# Lattice parameter a and density of crystals of space group P3m1 that contain arsenic

The values of lattice parameter a and density shown here for 11 crystals of space group P3m1 that contain arsenic were obtained from calculations with SevenNet-0, run in SevenNet 0.13.0. The mean atomic mass depends only on the formula of a crystal and is therefore not part of the calculated results.

```
crystal	mean atomic mass (u)	a (Å)	density (g/cm³)
AlGaAsN	46.41	3.64	4.489
Al3Ga5Sb3As2N3	61.67	3.78	4.976
Ga2BAs3	62.50	3.80	5.211
GaSb2As3	89.67	4.04	4.884
In3As2N	84.72	4.07	5.724
Al2Ga3InAs6	68.96	4.11	4.646
Hg2AsF	123.78	4.17	8.629
AlInAs2	72.91	4.20	4.567
Ga2BiAs	105.84	4.26	6.226
GaIn2SbAs2	95.16	4.37	5.305
Ga2InSb2As	95.45	4.39	5.302
```

Among these crystals, Ga2InSb2As has the largest lattice parameter a, 4.39 Å, and AlGaAsN has the smallest, 3.64 Å. On the whole, lattice parameter a and mean atomic mass rise together in this table: where the lattice parameter a is larger, the mean atomic mass is mostly higher too.

The comparison of GaIn2SbAs2 with Hg2AsF runs against the tendency: the lattice parameter a of GaIn2SbAs2 is larger (4.37 Å against 4.17 Å), whereas its mean atomic mass is lower (95.16 u against 123.78 u). The 3 crystals that contain nitrogen have a mean lattice parameter a of 3.83 Å, compared with 4.17 Å for the others.